## Calculated work function and density of states near the Fermi level of films with (110) faces that contain tin

Using PBEsol in VASP 6.6.1, the work function and density of states near the Fermi level were calculated for 9 films with (110) faces that contain tin, and these values make up the table below. All calculations were done on structures that had previously been relaxed with PBE.

```
crystal             crystal structure                    film  work function (eV)  DOS within 0.2 eV of the Fermi level (states/eV per atom)
In2AgSn(110)                   P4/mmm                   9.4 Å               4.158                                                       0.57
NiCuAgSn(110)                       –  9 Å, Sn at the surface               4.464                                                       0.46
Ni2Cu2Ag2SnSb(110)                  –  9 Å, Sb at the surface               4.396                                                       0.43
Ni2Cu2Ag2AuSn(110)                  –  9 Å, Au at the surface               4.745                                                       0.49
W2Si2GeSn(110)                      –  9 Å, Sn at the surface               4.489                                                       0.71
Sn(110)                        I4/mmm                  15.1 Å               4.059                                                       0.52
Cd2Ni3Sn2(110)                   C2/m                   8.0 Å               4.147                                                       0.67
InSn(110)                      P4/mmm                  11.7 Å               4.069                                                       0.52
Li2AgSn(110)                    F-43m                   4.7 Å               3.830                                                       0.41
```

At 4.745 eV, the work function of Ni2Cu2Ag2AuSn(110) is the largest in the table, whereas Li2AgSn(110) has the smallest work function, with 3.830 eV. Comparing the density of states near the Fermi level with the work function, no clear relation between the two can be seen for these crystals. Among the 3 crystals that contain copper, the work function averages 4.535 eV, whereas the other crystals average 4.125 eV.